## Computed formation energy, volume per atom and minimum direct gap of crystals of space group R-3m

Below are the formation energy, volume per atom and minimum direct gap of 16 crystals of space group R-3m, all calculated with r2SCAN+D3(BJ)-ATM using the unnamed plane-wave code.

| crystal | formation energy (eV/atom) | volume per atom (Å³) | minimum direct gap (eV) |
|---|---|---|---|
| NaYO2 | -3.094 | 13.6 | 5.3 |
| Ba2CuO2F | -2.594 | 21.2 | 2.5 |
| YAuO2 | -2.465 | 16.4 | 3.0 |
| MgZnO2 | -2.289 | 9.4 | 3.0 |
| Sc3AlN4 | -2.007 | 10.5 | 1.9 |
| AlGaCu2O4 | -1.904 | 10.3 | 2.7 |
| AlGaAg2O4 | -1.813 | 11.4 | 2.7 |
| Na3CuI4 | -1.258 | 29.9 | 2.4 |
| Na3AuI4 | -1.216 | 31.4 | 2.0 |
| GaS | -0.827 | 21.7 | 2.1 |
| LiAg3O2 | -0.578 | 16.0 | 1.2 |
| BP | -0.394 | 11.6 | 2.8 |
| CsCd4P3 | -0.290 | 25.9 | 0.3 |
| Al4C3 | -0.269 | 11.4 | 2.4 |
| CuAg3O2 | -0.236 | 16.4 | 0.3 |
| Ga4C3 | 0.408 | 12.2 | 1.5 |

Crystals with a higher formation energy mostly have a smaller minimum direct gap. BP does not follow this: its formation energy is higher than that of Sc3AlN4 (-0.394 eV/atom against -2.007 eV/atom), yet its minimum direct gap is larger (2.8 eV against 1.9 eV). Of the crystals in the table, Ga4C3 has the highest formation energy, at 0.408 eV/atom, and NaYO2 has the lowest formation energy, at -3.094 eV/atom. For the crystals that contain oxygen, 8 in all, the mean formation energy comes to -1.872 eV/atom, against -0.732 eV/atom for the remaining ones.

I note that some of these crystals exist only on paper, and the calculations do not tell whether they can be made.